### A table of mean nearest-neighbour distance and surface energy for films with (010) faces

Each of the 10 films with (010) faces in this table has its mean nearest-neighbour distance and surface energy from a PBEsol calculation run in VASP 6.6.1.

| crystal | crystal structure | film | mean nearest-neighbour distance (Å) | surface energy (J/m²) |
|---|---|---|---|---|
| GaInAsP(010) | Pm | 6.1 Å | 2.4196 | 0.696 |
| Cd2SeS(010) | Pmc2_1 | 21.9 Å | 2.5473 | 0.325 |
| RbPbI3(010) | Pnma | 9.5 Å | 3.1535 | 0.169 |
| Sc2AlIn3N6(010) | C2/m | 4.8 Å | 2.1185 | 2.110 |
| AlIn2Sb2As(010) | Imm2 | 13.3 Å | 2.6259 | 0.454 |
| CuAg3Sn2(010) | Immm | 8.4 Å | 2.7285 | 0.874 |
| GaCuSeS(010) | Cc | 11.5 Å | 2.2785 | 0.457 |
| ZrTaN2(010) | C2/m | 7.6 Å | 2.1162 | 2.673 |
| Si2GeN4(010) | P2_1/m | 7.4 Å | 1.7082 | 2.616 |
| TiIrO4(010) | Cmmm | 9.7 Å | 1.9295 | 1.014 |

No other crystal in the table reaches the surface energy of ZrTaN2(010), 2.673 J/m², and none falls below that of RbPbI3(010), 0.169 J/m². As a rule, though not without exceptions, the surface energy is lower where the mean nearest-neighbour distance is larger. CuAg3Sn2(010) and Cd2SeS(010) do not fit the pattern. The mean nearest-neighbour distance of CuAg3Sn2(010), 2.7285 Å, is larger than that of Cd2SeS(010), 2.5473 Å, but its surface energy is higher: 0.874 J/m² versus 0.325 J/m². Averaged over the 3 crystals that contain nitrogen, the surface energy comes to 2.466 J/m². For the others it is 0.570 J/m².